In the table, calculated values of the net spin moments per atom are given for 13 crystals that contain barium. The calculations were performed with VASP at the r2SCAN level. The calculations were based on structures relaxed in advance with PBE+U. Unlike the other quantities, the mean atomic mass follows from the composition alone and was not obtained from the calculations.

| crystal | structure | mean atomic mass (u) | net moment per atom (μB) |
|---|---|---|---|
| Ba3V2P4O18 | P-1 | 34.3 | 0.00 |
| BaCa2Mn2O7 | Cmcm | 36.6 | 0.00 |
| BaV2As2O8 | R-3 | 39.8 | 0.00 |
| BaSrV2O7 | Immm | 39.9 | 0.00 |
| Ba4Mg3CoF16 | Cm | 41.0 | 0.12 |
| Ba4V6MoO16 | Fmm2 | 44.7 | 0.00 |
| Ba4Fe6WO16 | C2 | 49.0 | 0.00 |
| BaLa2Ni2O7 | I4/mmm | 53.7 | 0.17 |
| RbBaCrO3 | Cmce | 53.8 | 0.50 |
| Ba2VO4 | P2_1/c | 55.7 | 0.14 |
| Ba3Mn2O6 | R-3c | 56.2 | 0.18 |
| Ba3Mn2IrO9 | R-3m | 57.2 | 0.58 |
| Ba3Ta2CoO9 | C2/m | 65.1 | 0.20 |

Although BaLa2Ni2O7 and RbBaCrO3 have almost equal mean atomic masses (53.7 u and 53.8 u), a clear difference in the net spin moment per atom is found, with 0.17 μB against 0.50 μB. A higher mean atomic mass is, in most cases, accompanied by a larger net spin moment per atom. Ba4Fe6WO16 goes against this: its mean atomic mass is higher than that of Ba4Mg3CoF16 (49.0 u against 41.0 u), yet its net spin moment per atom is smaller (0.00 μB against 0.12 μB). For the 5 entries that contain vanadium, the net spin moment per atom averages 0.03 μB. The remaining entries average 0.22 μB.